**Table of crystals of space group P2_1: band gap and volume per atom**

With r2SCAN in the unnamed plane-wave code, the band gap and volume per atom were calculated for 8 crystals of space group P2_1. The results are listed in the table. The column of mean atomic mass comes from the formula, not from the calculations.

| crystal | band gap (eV) | mean atomic mass (u) | volume per atom (Å³) |
|---|---|---|---|
| Mo2SiGe | 0.0 | 73.2 | 14.852 |
| Ni2SiGe | 0.0 | 54.5 | 11.955 |
| Cu5Au5Sn2 | 0.0 | 128.3 | 15.962 |
| Zn2SiGeN4 | 2.8 | 35.9 | 11.364 |
| TiSiN2O | 2.8 | 24.0 | 14.038 |
| ZrSiN2O | 3.7 | 32.7 | 15.686 |
| HfSiN2O | 4.2 | 50.1 | 15.493 |
| TiSiO4 | 4.6 | 23.3 | 20.456 |

Down one group, with all else kept, the band gap rises step by step: TiSiN2O 2.8 eV, ZrSiN2O 3.7 eV, HfSiN2O 4.2 eV. A tendency is seen between band gap and mean atomic mass. Where the band gap is larger, the mean atomic mass is mostly lower. Against this tendency, the mean atomic mass of HfSiN2O (50.1 u) is higher than that of TiSiN2O (24.0 u), although HfSiN2O has a larger band gap (4.2 eV against 2.8 eV).